**Band gaps: results for crystals that contain hafnium**

Below are 8 crystals that contain hafnium with their band gaps. We computed them with HSE06, using VASP 6.6.1. Before the calculations, the structures were relaxed with PBE. The column with mean atomic mass needs no calculation. The formula fixes it.

\begin{tabular}{lrrr}
\hline
crystal & structure & band gap (eV) & mean atomic mass (u) \\
\hline
HfSi3C4 & P3m1 & 1.610 & 38.8 \\
ZrHf2TiO8 & I-42m & 4.966 & 52.0 \\
ZrHfTi2O8 & Pm & 4.489 & 41.1 \\
HfWO4 & Cmmm & 0.000 & 71.1 \\
ZrHfTiO6 & P3m1 & 3.342 & 46.0 \\
ZrHf3O8 & P-43m & 5.941 & 62.9 \\
HfTiO4 & P-42\_1m & 3.770 & 48.4 \\
ZrHfGe2O8 & I-4 & 5.730 & 45.2 \\
\hline
\end{tabular}

The band gap is largest for ZrHf3O8, with 5.941 eV, and smallest for HfWO4, with 0.000 eV. There is no clear trend between mean atomic mass and band gap among these crystals. Crystals that contain zirconium (5 of them) average 4.894 eV in band gap, the rest 1.793 eV. The mean atomic mass of ZrHfTiO6 is 46.0 u, close to the 45.2 u of ZrHfGe2O8. Yet the band gap is 3.342 eV for ZrHfTiO6 and 5.730 eV for ZrHfGe2O8.